Poisson's ratio and volume per atom for a set of crystals that contain germanium

Listed: Poisson's ratio and volume per atom of 10 crystals that contain germanium, computed with MACE-MPA-0 in MACE. The mean atomic mass is not a calculated result. It follows from the formula.

| crystal | Poisson's ratio | mean atomic mass (u) | volume per atom (Å³) |
|---|---|---|---|
| Si2GeSnO8 (Cmm2) | 0.24 | 31.29 | 9.521 |
| Si2Ge3SnN8 (Pm) | 0.32 | 36.06 | 12.678 |
| GeC (zinc blende) | 0.24 | 42.32 | 12.360 |
| GeSnO3 (Cm) | 0.24 | 47.87 | 14.705 |
| HfSiGeN4 (Pm) | 0.40 | 47.89 | 13.251 |
| AlCo4Ge3 (R3) | 0.27 | 60.08 | 12.260 |
| Ni3PtSi3Ge (Pm) | 0.31 | 66.01 | 13.322 |
| Ba3Al3SiGe2 (R32) | 0.20 | 74.03 | 28.102 |
| Sc2FeGe2Sn4 (I4/mmm) | 0.45 | 85.10 | 21.705 |
| CdRe3Ge2 (P6/mmm) | 0.34 | 136.05 | 18.200 |

A larger volume per atom mostly goes with a higher mean atomic mass here. Against this trend, the mean atomic mass of Si2Ge3SnN8 (36.06 u) is lower than that of AlCo4Ge3 (60.08 u), even though the volume per atom of Si2Ge3SnN8 (12.678 Å³) is larger than that of AlCo4Ge3 (12.260 Å³).